### Formation energy and mean nearest-neighbour distance of crystals of space group Amm2

The table below lists the formation energy and mean nearest-neighbour distance of 10 crystals of space group Amm2. I calculate all values with LDA in Quantum ESPRESSO.

| crystal | formation energy (eV/atom) | mean nearest-neighbour distance (Å) |
|---|---|---|
| HfWB2 | -0.72 | 2.10 |
| TiNbAl4 | -0.41 | 2.68 |
| BaZr2PbO6 | -3.23 | 2.15 |
| Ta2NbCN2 | -1.16 | 2.08 |
| Ta2WCN2 | -1.00 | 2.04 |
| MgZrO3 | -3.09 | 1.94 |
| Ti3MoSi8 | -0.56 | 2.46 |
| Pd2Pt4Ge3 | -0.45 | 2.48 |
| TaNbW2Mo2 | -0.08 | 2.70 |
| La2Pd4AsP3 | -1.04 | 2.52 |

Crystals with a higher formation energy mostly have a larger mean nearest-neighbour distance as well, though not without exception. Compare Ta2WCN2 with BaZr2PbO6. The formation energy is -1.00 eV/atom for Ta2WCN2 and -3.23 eV/atom for BaZr2PbO6. The mean nearest-neighbour distance is 2.04 Å and 2.15 Å. So Ta2WCN2 has the higher formation energy and yet the smaller mean nearest-neighbour distance. HfWB2 and La2Pd4AsP3 break the trend too: HfWB2 has the higher formation energy (-0.72 eV/atom against -1.04 eV/atom), yet its mean nearest-neighbour distance of 2.10 Å is smaller than the 2.52 Å of La2Pd4AsP3. TaNbW2Mo2 has the highest formation energy in the table, -0.08 eV/atom, and BaZr2PbO6 the lowest, -3.23 eV/atom.